For 11 crystals of space group P1 that contain oxygen, the table gives the volume per atom and lattice parameter b. These values come from calculations with PBE, carried out in Quantum ESPRESSO 7.5. As a rule, PBE gives volumes a little larger than measurement, so the densities it gives are a little too low. It should be said that such calculations cannot tell us whether each of these crystals can actually be made. Some are known only on paper.

| crystal | volume per atom (Å³) | b (Å) |
|---|---|---|
| KIO3 | 18.690 | 7.80 |
| Na2BiSbO4 | 16.213 | 7.52 |
| Ti3GeAs4O2 | 23.460 | 6.98 |
| SiGeC2O8 | 12.634 | 6.28 |
| KLi2AuO2 | 15.996 | 5.82 |
| ZrSi2GeN4O2 | 14.350 | 5.61 |
| HfSi2GeN4O2 | 13.983 | 5.53 |
| TaNb2VO10 | 13.809 | 5.52 |
| TiSi2GeN4O2 | 13.565 | 5.46 |
| ZrHf2TiO8 | 11.490 | 5.10 |
| ZrHfTi2O8 | 11.143 | 5.00 |

The volume per atom spans from 11.143 Å³ for ZrHfTi2O8 up to 23.460 Å³ for Ti3GeAs4O2. As a rule, though not a strict one, the crystals with a larger volume per atom are also those with a larger lattice parameter b. One exception is HfSi2GeN4O2 compared with SiGeC2O8. Although the volume per atom of HfSi2GeN4O2 is larger, at 13.983 Å³ against 12.634 Å³, its lattice parameter b of 5.53 Å is smaller than the 6.28 Å of SiGeC2O8. With volumes per atom of 16.213 Å³ and 15.996 Å³, Na2BiSbO4 and KLi2AuO2 are nearly level, whereas their lattice parameters b of 7.52 Å and 5.82 Å are not.